## Calculated change in volume per atom and maximum gap near the Fermi level of sulfur-doped crystals

I calculated the change in volume per atom and maximum gap near the Fermi level of 8 sulfur-doped crystals with r2SCAN+D4, using the unnamed plane-wave code, and collect the results in the table below.

| crystal | crystal structure | defect | change in volume (%) | max. gap near the Fermi level (eV) |
|---|---|---|---|---|
| BiSeO | I4/mmm | S-doped, cell of 30 atoms | -0.8 | 0.7 |
| MgSe | zinc blende | S-doped, cell of 54 atoms | -0.5 | 3.4 |
| AlIn4As2P3 | R3m | S-doped, cell of 30 atoms | 1.2 | 0.7 |
| SiC | R3m | S-doped, cell of 70 atoms | 1.5 | 2.3 |
| LaCuO2 | R-3m | S-doped, cell of 32 atoms | 3.0 | 2.6 |
| Mg2BiAsO6 | Cmcm | S-doped, cell of 40 atoms | 3.4 | 3.3 |
| Al2GaInN4 | Cm | S-doped, cell of 32 atoms | 4.6 | 1.9 |
| Ca3SiO | Imma | S-doped, cell of 30 atoms | 5.8 | 0.5 |

At 3.4 eV, the maximum gap near the Fermi level of S-doped MgSe is the largest in the table. The smallest maximum gap near the Fermi level, 0.5 eV, belongs to S-doped Ca3SiO. Across this set, the change in volume per atom does not follow the maximum gap near the Fermi level in any clear way.